For 18 crystals of three elements, the table gives the bulk modulus and elastic constant C13 as calculated in UPET at the PET-OMat-S+D3(BJ) level. The column for mean atomic mass comes from the formula, not from the calculations.

```
crystal,structure,bulk modulus (GPa),mean atomic mass (u),C13 (GPa)
ZnPbI4,P3m1,16,130,7
Mg2BrCl3,P3m1,26,39,11
Al3Ga5S8,P3m1,35,43,11
Hf2Se3S,P3m1,40,104,12
La2Se2S,P-6m2,50,94,12
AlInTe2,P-6m2,26,99,12
WSeS,P-3m1,59,98,15
Sn3SeS5,P3m1,37,66,19
Sr3Se2S,P-6m2,45,75,26
BiSbSe2,P3m1,37,122,27
Zn2TeSe,P3m1,54,84,30
In2AsP,P3m1,58,84,30
ZnAl2Se4,I-4,44,62,34
Au3SbS3,R3c,48,116,46
GeSn5C4,I-4,101,71,71
GaAlN2,P3m1,190,31,87
ZrGe5N8,R-3m,201,40,95
Si3Ge3N8,P-6,202,30,95
```

There is a tendency for the elastic constant C13 to be higher when the bulk modulus is higher. WSeS and ZnAl2Se4 run counter to this tendency. The bulk modulus of WSeS (59 GPa) exceeds that of ZnAl2Se4 (44 GPa), whereas the elastic constant C13 of WSeS (15 GPa) is lower than that of ZnAl2Se4 (34 GPa). The 3 crystals that contain nitrogen have a mean bulk modulus of 198 GPa, the others a mean of 45 GPa. Of all entries, Si3Ge3N8 has the highest bulk modulus (202 GPa) and ZnPbI4 the lowest bulk modulus (16 GPa).